Density and volume per atom for crystals that contain nitrogen

Here are density and volume per atom for 10 crystals that contain nitrogen. The calculations used PBE and were carried out in VASP. Unlike the other columns, the mean atomic mass needs no calculation. It is fixed by the formula. These calculations do not show whether each crystal can be made. Some of them exist only on paper.

```
crystal,structure,density (g/cm³),mean atomic mass (u),volume per atom (Å³)
TiAl3N4,P-43m,3.444,23,11.14
Na6AsN,P-6m2,2.184,28,21.56
Al4Ga3InN8,P-4,4.846,34,11.65
Al2Ga2AsN3,Cm,4.658,39,13.83
HfSi2Ge3N8,Pm,5.282,40,12.68
Al4In4P7N,Cm,3.755,50,22.06
Nb3Mo5N8,Cm,8.700,54,10.38
Hf3Ti5N8,P4mm,8.751,55,10.52
HfTiRuN3,P3m1,9.844,62,10.39
AlGa5As5N,Pm,4.994,64,21.18
```

The volume per atom ranges from 10.38 Å³ for Nb3Mo5N8 to 22.06 Å³ for Al4In4P7N. Where the volume per atom is larger, the density is usually lower. Compare AlGa5As5N with TiAl3N4. The volume per atom of AlGa5As5N, 21.18 Å³, is larger than the 11.14 Å³ of TiAl3N4. The density of AlGa5As5N, 4.994 g/cm³, is higher than the 3.444 g/cm³ of TiAl3N4. This goes against the tendency. AlGa5As5N is denser than TiAl3N4 despite a larger volume per atom. The reason is atomic mass. The atoms of AlGa5As5N weigh 64 u on average, and those of TiAl3N4 weigh 23 u. For the 3 crystals that contain arsenic, the volume per atom averages 18.86 Å³. For all others it averages 12.69 Å³.